Transverse speed of sound, elastic constant C33 and Young's modulus of crystals of space group P4/mmm

This table gives calculated values of the transverse speed of sound, elastic constant C33 and Young's modulus for 14 crystals of space group P4/mmm. All calculations were carried out with MACE-MPA-0 in MACE 0.3.16.

| crystal | transverse speed of sound (km/s) | C33 (GPa) | Young's modulus (GPa) |
|---|---|---|---|
| GaInTe2 | 1.7 | 82 | 50.0 |
| TiTaW2 | 2.1 | 300 | 171.5 |
| Hf2VNi | 2.1 | 177 | 128.8 |
| Ga2TeS | 2.2 | 106 | 67.2 |
| Li6BiAs | 2.5 | 43 | 59.2 |
| Li5MoAs2N | 3.0 | 213 | 90.8 |
| Co3Cu | 3.1 | 257 | 222.0 |
| LaTiSO2 | 3.1 | 225 | 142.5 |
| Ba2NbRuO6 | 3.3 | 220 | 184.0 |
| Ba3HfSn2O9 | 3.4 | 264 | 216.4 |
| BaSrNb2O6 | 3.5 | 308 | 189.4 |
| ZrNbN2 | 3.5 | 546 | 256.0 |
| La3Ti2AlO9 | 3.8 | 316 | 239.6 |
| ZrVN2 | 3.9 | 421 | 263.7 |

Of the crystals in the table, ZrNbN2 has the highest elastic constant C33 (546 GPa) and Li6BiAs the lowest elastic constant C33 (43 GPa). On the whole, the Young's modulus is higher where the elastic constant C33 is higher. TiTaW2 and Co3Cu go against this tendency. The elastic constant C33 is higher for TiTaW2 (300 GPa) than for Co3Cu (257 GPa), whereas the Young's modulus of TiTaW2, 171.5 GPa, is lower than that of Co3Cu, 222.0 GPa. The mean elastic constant C33 is 393 GPa among the 3 crystals that contain nitrogen and 209 GPa among the remainder. Bear in mind that these calculations say nothing about whether every crystal here can be synthesised. Some are known only as computed structures.